## Calculated formation energy, minimum direct gap and mean nearest-neighbour distance for crystals of four elements

For 8 crystals of four elements, the table gives the formation energy, minimum direct gap and mean nearest-neighbour distance as calculated with PBE using CP2K.

| crystal | structure | formation energy (eV/atom) | minimum direct gap (eV) | mean nearest-neighbour distance (Å) |
|---|---|---|---|---|
| WSiGeO6 | P2 | −2.0251 | 3.39 | 1.692 |
| ZrHfTi2O8 | I-4 | −3.2579 | 3.23 | 1.904 |
| Zr2SiGeO8 | Pmmm | −2.5010 | 1.07 | 1.945 |
| CsLiMoO4 | I-4 | −2.1829 | 4.40 | 2.021 |
| SrCaTi2O6 | Amm2 | −3.1321 | 2.47 | 2.022 |
| ZrSnPb2O6 | P4mm | −1.8687 | 2.27 | 2.171 |
| TiPbSO2 | P4/mmm | −1.7172 | 0.24 | 2.257 |
| BaHgPbSe3 | P-6 | −0.5686 | 1.00 | 2.954 |

Where the minimum direct gap is larger, the mean nearest-neighbour distance is usually smaller. One exception is CsLiMoO4. It has a larger minimum direct gap than ZrHfTi2O8, 4.40 eV against 3.23 eV, but a larger mean nearest-neighbour distance, 2.021 Å against 1.904 Å. The mean nearest-neighbour distance ranges from 1.692 Å for WSiGeO6 to 2.954 Å for BaHgPbSe3.